Calculated minimum direct gap and effective hole mass for crystals that contain tellurium

This file covers 7 crystals that contain tellurium. Their minimum direct gap and effective hole mass are results of calculations with PBEsol in GPAW, not measured values. Prior to these calculations, all structures had been relaxed using r2SCAN+D3(BJ). Mean atomic masses are derived from the formulas and do not depend on the calculations.

| crystal | minimum direct gap (eV) | hole mass (mₑ) | mean atomic mass (u) |
|---|---|---|---|
| Mo3TeSeS4 (Cm) | 1.4 | 0.92 | 69.2 |
| MoTeSe (P-3m1) | 1.2 | 1.13 | 100.8 |
| BiTeCl (P6_3mc) | 1.2 | 0.73 | 124.0 |
| ScSbTe2Se (P2_1/m) | 0.9 | 0.50 | 100.2 |
| BiSbTeSe2 (R3m) | 0.5 | 0.27 | 123.3 |
| GaInTeSe (R3m) | 0.4 | 0.16 | 97.8 |
| Bi2Te3 (R-3m) | 0.4 | 0.14 | 160.2 |

The effective hole mass ranges from 0.14 mₑ for Bi2Te3 to 1.13 mₑ for MoTeSe. A larger minimum direct gap goes, for most of the crystals, with a larger effective hole mass. One case that departs from this is Mo3TeSeS4, whose minimum direct gap of 1.4 eV exceeds the 1.2 eV of MoTeSe, while its effective hole mass of 0.92 mₑ is smaller than the 1.13 mₑ of MoTeSe.

The data set includes crystals that exist only on paper. Whether each of them can be made is not something these calculations reveal.